# Calculated mean nearest-neighbour distance and density for crystals of two elements

Here you find calculated mean nearest-neighbour distance and density for 10 crystals of two elements. The method is MEAM, and the program is LAMMPS 22 Jul 2025.

```
crystal             mean nearest-neighbour distance (Å)  density (g/cm³)
NiPt (P3m1)                                       2.587            15.91
FePt3 (Cmmm)                                      2.718            18.68
Nb3Fe (Fm-3m)                                     2.755             8.63
Si3C (P3m1)                                       2.059             2.65
Zr2Ag (I4/mmm)                                    2.984             7.57
Ti3Ni4 (R-3)                                      2.460             7.05
Zr3Cu (Cu3Au type)                                3.057             6.93
Si5C (Imm2)                                       2.120             2.51
VPt2 (Immm)                                       2.700            16.98
TiAl2 (Cmmm)                                      2.841             3.42
```

The density is highest for FePt3 (18.68 g/cm³) and lowest for Si5C (2.51 g/cm³). The density does not tell you much about the mean nearest-neighbour distance here. We see no clear trend.

The mean density is 17.19 g/cm³ for the 3 crystals that contain platinum. It is 5.54 g/cm³ for the remaining crystals. The density of Ti3Ni4 is 7.05 g/cm³. That of Zr3Cu is 6.93 g/cm³, almost the same. Still, their mean nearest-neighbour distance values differ clearly: 2.460 Å and 3.057 Å.